This table gives the density, minimum direct gap, mean nearest-neighbour distance and formation energy of 10 crystals that contain scandium. The figures were calculated, using r2SCAN+D3(BJ) within VASP 6.6.1.

| crystal | structure | density (g/cm³) | minimum direct gap (eV) | mean nearest-neighbour distance (Å) | formation energy (eV/atom) |
|---|---|---|---|---|---|
| Sc2BiSbTe6 | Pm | 6.232 | 0.984 | 2.9293 | −0.81 |
| Sc4Bi2Te8Se | Cm | 6.028 | 0.906 | 2.8727 | −1.05 |
| ScCl3 | R-3 | 2.460 | 4.303 | 2.4888 | −2.48 |
| ScAuIN | R3m | 8.403 | 0.534 | 2.4876 | −0.66 |
| ScInS3 | P3m1 | 3.504 | 1.999 | 2.4621 | −1.35 |
| ScAlCl6 | R3 | 2.487 | 4.332 | 2.3459 | −2.14 |
| ScHO2 | Cmc2_1 | 3.093 | 4.989 | 1.5357 | −2.86 |
| ScHO2 | P2_1/m | 3.619 | 4.720 | 1.5340 | −2.85 |
| ScB7N8 | Cm | 2.582 | 1.429 | 1.4723 | −1.24 |
| ScHO2 | R-3m | 3.238 | 4.941 | 1.4342 | −2.81 |

For the minimum direct gap, the extremes are ScHO2 (Cmc2_1) (4.989 eV) and ScAuIN (0.534 eV), the former being the largest and the latter the smallest. There is a tendency, rather than a strict rule, for a larger minimum direct gap to accompany a lower formation energy. The trend does not hold for Sc2BiSbTe6 and Sc4Bi2Te8Se. Although the minimum direct gap of Sc2BiSbTe6 is larger (0.984 eV against 0.906 eV), its formation energy of −0.81 eV/atom is higher than the −1.05 eV/atom of Sc4Bi2Te8Se. The mean minimum direct gap is 4.883 eV among the 3 crystals that contain oxygen and 2.070 eV among those that do not.

Some of these crystals exist only on paper, and calculations of this kind do not show whether all of them can be made.